This table brings together 14 crystals that contain nickel and their net spin moment per atom and volume per atom. The numbers come from PBE+U calculations run in VASP. The mean atomic mass is fixed by the formula, so it is not a calculated result like the rest.

```json
[
  {"crystal": "La3Eu4Ni12Pt4 (I-42m)", "net moment per atom (μB)": 1.20, "mean atomic mass (u)": 109.1, "volume per atom (Å³)": 17.85},
  {"crystal": "NiAg4F7 (F-43m)", "net moment per atom (μB)": 0.08, "mean atomic mass (u)": 51.9, "volume per atom (Å³)": 18.29},
  {"crystal": "Cs4CaNi3F12 (R-3m)", "net moment per atom (μB)": 0.30, "mean atomic mass (u)": 48.8, "volume per atom (Å³)": 17.47},
  {"crystal": "Ba2Sc2NiO6 (I4mm)", "net moment per atom (μB)": 0.18, "mean atomic mass (u)": 47.2, "volume per atom (Å³)": 15.75},
  {"crystal": "Fe2NiIrO6 (P-1)", "net moment per atom (μB)": 0.10, "mean atomic mass (u)": 45.9, "volume per atom (Å³)": 10.44},
  {"crystal": "Ba4Ni6SO16 (Fmm2)", "net moment per atom (μB)": 0.00, "mean atomic mass (u)": 44.1, "volume per atom (Å³)": 17.38},
  {"crystal": "Cd2Ni2OF6 (Fd-3m)", "net moment per atom (μB)": 0.00, "mean atomic mass (u)": 42.9, "volume per atom (Å³)": 12.70},
  {"crystal": "CsK2NiF5 (P4/mbm)", "net moment per atom (μB)": 0.22, "mean atomic mass (u)": 40.5, "volume per atom (Å³)": 19.17},
  {"crystal": "Sr5V3Ni2O14 (P-3m1)", "net moment per atom (μB)": 0.04, "mean atomic mass (u)": 38.8, "volume per atom (Å³)": 13.45},
  {"crystal": "BaNaNiF6 (P-31c)", "net moment per atom (μB)": 0.00, "mean atomic mass (u)": 37.0, "volume per atom (Å³)": 16.47},
  {"crystal": "Fe2NiMoO6 (R3)", "net moment per atom (μB)": 0.60, "mean atomic mass (u)": 36.2, "volume per atom (Å³)": 11.07},
  {"crystal": "KVNiF6 (Imma)", "net moment per atom (μB)": 0.00, "mean atomic mass (u)": 29.2, "volume per atom (Å³)": 15.74},
  {"crystal": "Li2VNi3O8 (P2/c)", "net moment per atom (μB)": 0.21, "mean atomic mass (u)": 26.3, "volume per atom (Å³)": 10.56},
  {"crystal": "Li4TiNi3O8 (C2/m)", "net moment per atom (μB)": 0.25, "mean atomic mass (u)": 23.7, "volume per atom (Å³)": 8.95}
]
```

The mean atomic mass does not follow the net spin moment per atom in any obvious way across this set of crystals.